## Transverse speed of sound and Poisson's ratio computed for crystals of space group P6_3/mmc

We calculated the transverse speed of sound and Poisson's ratio of 11 crystals of space group P6_3/mmc with HSE06, using the unnamed plane-wave code. The results are listed below.

```
crystal,transverse speed of sound (km/s),Poisson's ratio
Ta2Al3Ir,3.21,0.25
ZnWN2,3.40,0.30
Ti2Zn,2.93,0.33
LuTaN2,3.82,0.21
Nb2Al3Pt,3.70,0.24
Ta2Al3Rh,3.41,0.25
Ti2In,3.20,0.27
MgWN2,4.64,0.20
CdWN2,2.88,0.32
Al3Co,4.23,0.27
SrIrAs,2.11,0.32
```

MgWN2 has the highest transverse speed of sound in the table, 4.64 km/s, and SrIrAs has the lowest transverse speed of sound, 2.11 km/s. Compared pair by pair, the crystal whose transverse speed of sound is higher usually has the lower Poisson's ratio. Al3Co and Ta2Al3Ir go against this tendency. Al3Co has the higher transverse speed of sound (4.23 km/s against 3.21 km/s), yet its Poisson's ratio is higher: 0.27 against 0.25.